## Computed estimated Vickers hardness and density for crystals that contain aluminium

The table lists estimated Vickers hardness and density for 7 crystals that contain aluminium. We compute all values with r2SCAN in VASP 6.6.1.

| crystal | structure | estimated Vickers hardness (GPa) | density (g/cm³) |
|---|---|---|---|
| AlGaInSb3 | P6_3mc | 4.22 | 5.122 |
| Al3GaSb4 | Pm | 4.89 | 4.505 |
| Al2SbAs | P3m1 | 5.54 | 3.985 |
| AlGaSbAs | I2_12_12_1 | 5.86 | 4.713 |
| GaAl3As4 | P-43m | 6.88 | 4.093 |
| Al3InP4 | P-43m | 7.06 | 3.064 |
| Ga3AlN4 | P-43m | 17.43 | 5.425 |

The density and the estimated Vickers hardness vary here without any clear connection. The 4 crystals that contain antimony have a mean estimated Vickers hardness of 5.13 GPa. The others average 10.46 GPa. The estimated Vickers hardness is highest for Ga3AlN4 (17.43 GPa) and lowest for AlGaInSb3 (4.22 GPa).